**Table of band gaps: crystals that contain oxygen**

I used VASP with evGW0@PBEsol to calculate the band gaps of the 10 crystals that contain oxygen in this table. Structure relaxation was done earlier, with r2SCAN. The mean atomic mass column comes straight from the formula, not from the calculations.

| crystal | structure | mean atomic mass (u) | band gap (eV) |
|---|---|---|---|
| SrCaO2 | R-3m | 39.92 | 5.67 |
| Ge4PbO9 | C2 | 45.84 | 5.47 |
| SrO | NiAs type | 51.81 | 4.64 |
| SrWO4 | I4_1/a | 55.91 | 7.09 |
| BaSr2O3 | Cmcm | 60.09 | 4.34 |
| HfSnO4 | I4_1/a | 60.20 | 4.89 |
| LaSO | Cmce | 62.32 | 3.20 |
| SrBi2O6 | P-31m | 66.84 | 2.87 |
| CdBiO3 | R3 | 73.88 | 1.77 |
| LaSeO | Cmce | 77.96 | 1.71 |

On the whole, the mean atomic mass is lower where the band gap is larger. One pair that does not fit is SrWO4 (band gap 7.09 eV, mean atomic mass 55.91 u) and Ge4PbO9 (band gap 5.47 eV, mean atomic mass 45.84 u). The band gap of SrWO4 is larger, and still its mean atomic mass is higher. SrWO4 has the largest band gap in the table, 7.09 eV, and LaSeO has the smallest band gap, 1.71 eV.